Calculated band gap and maximum zone-centre phonon frequency without LO shift of crystals that contain barium

The following values of band gap and maximum zone-centre phonon frequency without LO shift for 10 crystals that contain barium are calculated, not measured. The calculations used PBE as implemented in CP2K 2026.2.

| crystal | band gap (eV) | max. phonon at Γ, no LO shift (cm⁻¹) |
|---|---|---|
| Ba2TiTaO6 (P4/mmm) | 0.00 | 633.43 |
| BaPd2AsP (P4mm) | 0.00 | 270.67 |
| Ba2HfTiSe6 (Fm-3m) | 0.00 | 257.52 |
| Ba2Si3 (Imm2) | 0.00 | 417.89 |
| BaAl2 (P4/nmm) | 0.00 | 279.19 |
| BaCd2AsP (P4mm) | 0.41 | 268.93 |
| Ba6SnPbO2 (Fm-3m) | 0.00 | 280.69 |
| BaAg2Se2 (I4/mmm) | 0.51 | 152.34 |
| BaTi3Pb2O9 (Cmmm) | 1.59 | 706.09 |
| BaSi2 (CdI2 type) | 0.00 | 387.06 |

In terms of maximum zone-centre phonon frequency without LO shift, BaTi3Pb2O9 comes top with 706.09 cm⁻¹ and BaAg2Se2 bottom with 152.34 cm⁻¹. The maximum zone-centre phonon frequency without LO shift shows no obvious dependence on the band gap across the table. The 3 crystals that contain oxygen have a mean maximum zone-centre phonon frequency without LO shift of 540.07 cm⁻¹. For the remainder the mean is 290.51 cm⁻¹.